The following table gives change in volume per atom, distance to the site's neighbours and density of states near the Fermi level for each of 11 point defects in crystals that contain molybdenum, as calculated at the LDA level in GPAW.

| crystal | crystal structure | defect | change in volume (%) | mean distance to neighbours (Å) | DOS within 0.4 eV of the Fermi level (states/eV per atom) |
|---|---|---|---|---|---|
| WMoB4 | R3m | 6.25% C | -0.689 | 1.6760 | 0.287 |
| BaMoO3 | cubic perovskite | 16.7% N | 0.102 | 1.9059 | 0.320 |
| MoSiC2 | P6_3mc | 12.5% Nb | 0.708 | 2.0788 | 0.428 |
| GaMo2C | P6_3/mmc | 25% B, −0.75% biaxial strain in the (0001) plane | 0.223 | 2.1264 | 0.563 |
| TaMoC2 | P-6m2 | Nb-doped, cell of 36 atoms | -0.010 | 2.2434 | 0.478 |
| WMoC2 | P-3m1 | 11.1% In | 1.531 | 2.3019 | 0.332 |
| TaMoS4 | P-6m2 | 25% Cl | -0.023 | 2.5118 | 0.679 |
| MoSiGe | Pmn2_1 | 25% W | 0.148 | 2.6128 | 0.124 |
| TaMoSi3Ge | P4mm | 16.7% Zn | 1.050 | 2.6470 | 0.391 |
| Nb5MoN6 | P-6m2 | 20% Bi | 13.068 | 2.7706 | 0.423 |
| WMoSi3Ge | P4mm | Pb-doped, cell of 24 atoms | 5.878 | 2.8001 | 0.334 |

The largest change in volume per atom in the table belongs to Nb5MoN6 with 20% Bi, at 13.068 %, and the smallest to WMoB4 with 6.25% C, at -0.689 %. When the crystals are compared pairwise, the one with the larger change in volume per atom mostly has the larger distance to the site's neighbours too. An exception is found in MoSiC2 with 12.5% Nb and TaMoS4 with 25% Cl. The change in volume per atom is 0.708 % for MoSiC2 with 12.5% Nb and -0.023 % for TaMoS4 with 25% Cl, so MoSiC2 with 12.5% Nb has the larger change in volume per atom, while its distance to the site's neighbours, 2.0788 Å, is smaller than that of TaMoS4 with 25% Cl, 2.5118 Å.